For 9 crystals of space group I-42m that contain arsenic, the volume per atom and density were calculated with PET-OMat-S+D3(BJ), using UPET, and are summarised in the table. The mean atomic mass is not a result of the calculations but follows from the formula. It should be kept in mind that some of these crystals are known only from calculations. Whether all of them can be made is not shown here.

```json
[
  {"crystal": "Ga2CdPbAs4", "volume per atom (Å³)": 26.2, "density (g/cm³)": 6.01, "mean atomic mass (u)": 94.8},
  {"crystal": "Ga2CdSnAs4", "volume per atom (Å³)": 25.6, "density (g/cm³)": 5.44, "mean atomic mass (u)": 83.8},
  {"crystal": "Al4Sb2AsP", "volume per atom (Å³)": 25.1, "density (g/cm³)": 3.78, "mean atomic mass (u)": 57.2},
  {"crystal": "Ga4Sb2AsP", "volume per atom (Å³)": 25.1, "density (g/cm³)": 5.21, "mean atomic mass (u)": 78.5},
  {"crystal": "Ga2CdGeAs4", "volume per atom (Å³)": 24.1, "density (g/cm³)": 5.37, "mean atomic mass (u)": 78.0},
  {"crystal": "Al3InAs4", "volume per atom (Å³)": 24.0, "density (g/cm³)": 4.28, "mean atomic mass (u)": 61.9},
  {"crystal": "Ga2CdSiAs4", "volume per atom (Å³)": 23.4, "density (g/cm³)": 5.14, "mean atomic mass (u)": 72.5},
  {"crystal": "Ga3AlAs4", "volume per atom (Å³)": 22.9, "density (g/cm³)": 4.86, "mean atomic mass (u)": 67.0},
  {"crystal": "B4Sb2AsP", "volume per atom (Å³)": 15.0, "density (g/cm³)": 5.43, "mean atomic mass (u)": 49.1}
]
```

Of the crystals listed, Ga2CdPbAs4 has the largest volume per atom, at 26.2 Å³, and B4Sb2AsP the smallest, at 15.0 Å³. The mean atomic mass and the volume per atom tend to rise together, with a higher mean atomic mass usually accompanied by a larger volume per atom. One departure from this is found for Ga2CdSiAs4 compared with Al4Sb2AsP. The mean atomic mass is higher for Ga2CdSiAs4 (72.5 u against 57.2 u), but the volume per atom is smaller (23.4 Å³ against 25.1 Å³). A mean volume per atom of 24.6 Å³ is obtained for the 6 crystals that contain gallium, compared with 21.4 Å³ for the rest.